We begin with a table of 6 crystals of space group Imm2 that contain platinum. It shows the lattice parameter a and density of states near the Fermi level of each crystal, calculated in SIESTA 5.4.2 with PBE.

| crystal | a (Å) | DOS within 0.2 eV of the Fermi level (states/eV per atom) |
|---|---|---|
| PtRu3 | 2.7473 | 1.142 |
| VNiPt | 2.6877 | 0.834 |
| NiPtMo | 2.7276 | 0.711 |
| TiNiPt | 2.8639 | 0.709 |
| Al2CoPt2 | 2.7908 | 0.671 |
| CoNiPtSi6 | 3.8999 | 0.176 |

When we compare lattice parameter a and density of states near the Fermi level, we find that they tend to move in opposite directions: a larger lattice parameter a mostly goes with a lower density of states near the Fermi level. Not every crystal fits this picture. For PtRu3 the lattice parameter a is 2.7473 Å, which is larger than the 2.6877 Å of VNiPt, but for VNiPt the density of states near the Fermi level is 0.834 states/eV per atom, and that of PtRu3, 1.142 states/eV per atom, is higher. Of the crystals in the table, CoNiPtSi6 has the largest lattice parameter a, 3.8999 Å, and VNiPt has the smallest, 2.6877 Å. A similar lattice parameter a does not imply a similar density of states near the Fermi level, as PtRu3 (2.7473 Å, 1.142 states/eV per atom) and NiPtMo (2.7276 Å, 0.711 states/eV per atom) show.